Crystals that contain carbon and their calculated density of states near the Fermi level and formation energy

For each of 12 crystals that contain carbon, the workflow calculated the density of states near the Fermi level and formation energy with PBEsol, using VASP. The results are collected in the following table.

\begin{tabular}{lrrr}
\hline
crystal & structure & DOS within 0.2 eV of the Fermi level (states/eV per atom) & formation energy (eV/atom) \\
\hline
InCuB2C2 & P-3m1 & 0.184 & 0.3141 \\
Zr2TaC3 & I4/mmm & 0.241 & -0.8601 \\
ZrTa2C3 & I4/mmm & 0.298 & -0.7610 \\
HfNbC2 & P-3m1 & 0.333 & -0.3629 \\
MoGeC2 & P3m1 & 0.425 & 0.5168 \\
Sc2Al2SnC2 & R3m & 0.434 & 0.0161 \\
Ta2V2CN & P3m1 & 0.436 & -0.7672 \\
Hf2SiC & Pmn2\_1 & 0.447 & -0.5465 \\
Ti2Ru2CN & I-4m2 & 0.715 & -0.4592 \\
ZnNi2C & Heusler & 0.761 & 0.8123 \\
Ta4NbC5 & P-6m2 & 0.789 & -0.2393 \\
TiTaC & P3m1 & 0.967 & -0.6405 \\
\hline
\end{tabular}

Within this set of crystals, the density of states near the Fermi level does not depend on the formation energy in any evident manner. Of the crystals in the table, ZnNi2C has the highest formation energy, at 0.8123 eV/atom, and Zr2TaC3 the lowest formation energy, at −0.8601 eV/atom.